The table covers 8 zirconium-doped crystals that contain germanium. Each row gives density of states near the Fermi level and substitution energy as calculated with r2SCAN, using VASP 6.6.1.

| crystal | crystal structure | defect | DOS within 0.4 eV of the Fermi level (states/eV per atom) | substitution energy (eV) |
|---|---|---|---|---|
| Hf2Ge | I4/mcm | Zr-doped, cell of 24 atoms | 0.39 | -0.1 |
| WMoSi2Ge2 | Amm2 | Zr-doped, cell of 36 atoms | 0.22 | -0.2 |
| Ti4Si3Ge | Fmmm | Zr-doped, cell of 32 atoms | 0.55 | 0.1 |
| Sc5Ge3 | P6_3/mcm | Zr-doped, cell of 32 atoms | 0.60 | 0.3 |
| HfTiSi2Ge2 | F222 | Zr-doped, cell of 36 atoms | 0.33 | -0.3 |
| Ta3SiGe5 | C2 | Zr-doped, cell of 27 atoms | 0.29 | -0.9 |
| Hf4Co7Ge6 | Im-3m | Zr-doped, cell of 34 atoms | 0.49 | -0.1 |
| LaPd2Ge2 | I4/mmm | Zr-doped, cell of 25 atoms | 0.50 | 1.7 |

On the whole, the density of states near the Fermi level rises with the substitution energy: where the substitution energy is higher, the density of states near the Fermi level tends to be higher too. Zr-doped WMoSi2Ge2 and Zr-doped HfTiSi2Ge2 go against this: Zr-doped WMoSi2Ge2 has the higher substitution energy (-0.2 eV against -0.3 eV), yet its density of states near the Fermi level is lower, 0.22 states/eV per atom against 0.33 states/eV per atom. Of all the crystals here, Zr-doped Sc5Ge3 comes out with the highest density of states near the Fermi level (0.60 states/eV per atom), while Zr-doped WMoSi2Ge2 has the lowest (0.22 states/eV per atom).

The defect energies are for neutral defects, with atoms exchanged with the pure elements.